Band gap, electron affinity and surface energy, films that contain lithium

The band gap, electron affinity and surface energy of 11 films that contain lithium were calculated with r2SCAN, using the unnamed plane-wave code, and are given in the table.

| crystal | crystal structure | film | band gap (eV) | electron affinity (eV) | surface energy (J/m²) |
|---|---|---|---|---|---|
| Li3AlGa2Se3S3(010) | Cm | 16.5 Å | 1.498 | 4.206 | 0.3 |
| LiCl(110) | rock salt | 14.3 Å | 5.944 | 1.101 | 0.4 |
| BaLi2GeS4(100) | I-42m | 13.4 Å | 2.610 | 3.741 | 0.5 |
| LiH(110) | rock salt | 14.2 Å | 3.631 | 0.980 | 0.8 |
| LiInO2(100) | I4_1/amd | 8.7 Å | 2.430 | 3.240 | 0.9 |
| LiF(110) | rock salt | 9.9 Å | 6.946 | 0.609 | 0.9 |
| LiTaO3(11-20) | R3c | 10.3 Å | 4.022 | 3.097 | 1.4 |
| LiSbO3(11-20) | R-3 | 7.8 Å | 2.717 | 4.892 | 1.4 |
| LiGe2N3(110) | Cmc2_1 | 9.6 Å | 2.878 | 2.986 | 1.5 |
| Li2SiO3(110) | Cmc2_1 | 4.6 Å | 4.715 | 2.073 | 1.7 |
| LiAlO2(11-20) | R-3m | 8.4 Å | 4.243 | 1.850 | 2.3 |

On the whole, band gap runs against electron affinity: the larger the electron affinity, the smaller the band gap, with exceptions. Li2SiO3(110) and LiH(110) go against this: Li2SiO3(110) has the larger electron affinity (2.073 eV against 0.980 eV) but the larger band gap (4.715 eV against 3.631 eV). The band gap of LiF(110), 6.946 eV, is the largest in the table. That of Li3AlGa2Se3S3(010), 1.498 eV, is the smallest.